## Formation energy and Young's modulus across crystals that contain arsenic

What follows are the calculated formation energy and Young's modulus of 16 crystals that contain arsenic. The method was rVV10, and the program was the unnamed code.

```
crystal	structure	formation energy (eV/atom)	Young's modulus (GPa)
AsNF2	Cmc2_1	-0.9407	16.41
Mg2AsPSe6	R3	-0.5231	41.87
AsTeI	P3m1	-0.3060	40.35
PbAs2Te2S2	R-3m	-0.2475	58.80
Cd2AsPSe6	R3	-0.2299	38.16
PbAs2Te2Se2	R-3m	-0.1855	59.91
CdAsSe3	R-3	-0.1839	36.92
BiAsTe3	C2/m	-0.0841	46.88
As3PSe6	Pm	-0.0729	46.59
As2Te2Se	R-3m	-0.0520	56.84
SbAsTe3	C2/m	-0.0441	52.07
As3PTe6	Cm	0.0454	47.72
GaAsP2Te6	R3	0.0760	27.99
AsPTe3	P2/m	0.1005	55.25
AsP3Te6	Pm	0.1269	39.71
AsP3Te6	Cm	0.1313	37.75
```

The formation energy spans a range from −0.9407 eV/atom for AsNF2 to 0.1313 eV/atom for AsP3Te6 (Cm). Sorting the crystals by Young's modulus does not sort them by formation energy in any recognisable way. Among the crystals, 11 contain tellurium. Their mean formation energy is −0.0399 eV/atom, compared with −0.3901 eV/atom for the others.